The table below lists the linear thermal expansion coefficient at 300 K, Grüneisen parameter and Debye temperature of 9 crystals of space group P-4m2, all calculated with PET-OMAD-S in UPET.

```
crystal     linear thermal expansion at 300 K (×10⁻⁶/K)  Grüneisen parameter at 300 K  elastic Debye temperature (K)
AlBN2                                              3.31                         0.956                           1154
Si7Ge                                              2.37                         0.360                            513
ScInN2                                             3.11                         0.591                            391
MgZnS2                                             5.00                         0.550                            333
Ga3AlAs4                                           5.81                         0.668                            321
Si5Sn3                                             3.02                         0.394                            315
Na2MgZnAs2                                        25.58                         1.483                            287
MgZnSe2                                            6.44                         0.642                            245
MgZnTe2                                            7.61                         0.727                            198
```

At one end of the range is Na2MgZnAs2, whose Grüneisen parameter is largest in the table at 1.483, and at the other end is Si7Ge, whose Grüneisen parameter is smallest, at 0.360. If you sort the table by Grüneisen parameter, you will find that a larger Grüneisen parameter generally means a larger linear thermal expansion coefficient at 300 K.

One exception is worth pointing out: AlBN2 has a larger Grüneisen parameter than MgZnSe2 (0.956 against 0.642), but its linear thermal expansion coefficient at 300 K is smaller, 3.31 ×10⁻⁶/K compared with 6.44 ×10⁻⁶/K. For MgZnS2 0.550, MgZnSe2 0.642, MgZnTe2 0.727, where one element is replaced by the next one down the same group, the Grüneisen parameter goes up at each step.